### Table of distance to the site's neighbours and density of states near the Fermi level for point defects in crystals that contain tungsten

This table covers 14 point defects in crystals that contain tungsten. Listed are distance to the site's neighbours and density of states near the Fermi level, calculated at the r2SCAN level with VASP.

```
crystal,crystal structure,defect,mean distance to neighbours (Å),DOS within 0.4 eV of the Fermi level (states/eV per atom)
Ir3W,P6_3/mmc,"Re-doped, cell of 24 atoms",2.73,0.599
Al5W3,Pmmm,5% Cd,2.85,0.518
WMo,CsCl type,12.5% Pb,2.84,0.511
WMo2,CdI2 type,16.7% Zr,2.79,0.496
WMo4,C2/m,12.5% Ta,2.76,0.484
W2C,P-31m,5.56% Ti,2.11,0.483
ZrWN2,P-6m2,25% Sn,2.10,0.381
CrWCN,Pmm2,25% V,2.11,0.348
NbWSe4,–,"16.7% Bi, sheet",2.82,0.335
WSiC2,P3m1,12.5% In,2.17,0.323
Ti2AlW2C3,P3m1,25% Ge,2.90,0.310
NbAl6W,P4/mmm,8.33% Zn,2.76,0.276
TaWSi4,C2/m,16.7% Nb,2.66,0.232
Al10WMo,P312,"Zn-doped, cell of 36 atoms",2.77,0.188
```

The largest distance to the site's neighbours in the table belongs to Ti2AlW2C3 with 25% Ge at 2.90 Å, the smallest to ZrWN2 with 25% Sn at 2.10 Å. In this table, distance to the site's neighbours and density of states near the Fermi level show no clear relation. The 4 entries that contain carbon have an average distance to the site's neighbours of 2.32 Å, compared with 2.71 Å for all other entries.